Below are calculated values of the density of states near the Fermi level and work function for 13 films with (100) faces. The method throughout was r2SCAN, run in GPAW. The geometries used here come from an earlier relaxation with PBEsol.

```
crystal            crystal structure                     film  DOS within 0.2 eV of the Fermi level (states/eV per atom)  work function (eV)
HfSi(100)                       Pnma                    6.8 Å                                                       0.39                2.78
TiSi(100)                       Cmmm                    9.0 Å                                                       0.70                3.89
Ti2Si3Ge(100)                     C2                    8.4 Å                                                       0.42                4.24
Al5Ga(100)                      C2/m                   18.1 Å                                                       0.41                4.30
TaWSi4(100)                     C2/m                   12.0 Å                                                       0.46                4.33
NbWSi4(100)                        –   8 Å, Si at the surface                                                       0.52                4.33
TiNbNi2Si4(100)                    –   8 Å, Nb at the surface                                                       0.48                4.40
Na3Zn5In2Sb5(100)                  –  11 Å, In at the surface                                                       0.22                4.45
Nb3Si3SnAs2(100)                   –  10 Å, Sn at the surface                                                       0.46                4.45
TiTaNi2Si4(100)                    –   8 Å, Ta at the surface                                                       0.46                4.47
ZrCuSiP(100)                  P4/nmm                    3.6 Å                                                       0.34                4.66
TiSiGe(100)                     Fdd2                    4.9 Å                                                       0.46                4.75
CoSbS(100)                    Pmn2_1                    7.2 Å                                                       0.56                4.89
```

As far as this table goes, knowing the density of states near the Fermi level of a crystal tells one little about its work function. The highest density of states near the Fermi level in the table belongs to TiSi(100) (0.70 states/eV per atom), and the lowest to Na3Zn5In2Sb5(100) (0.22 states/eV per atom).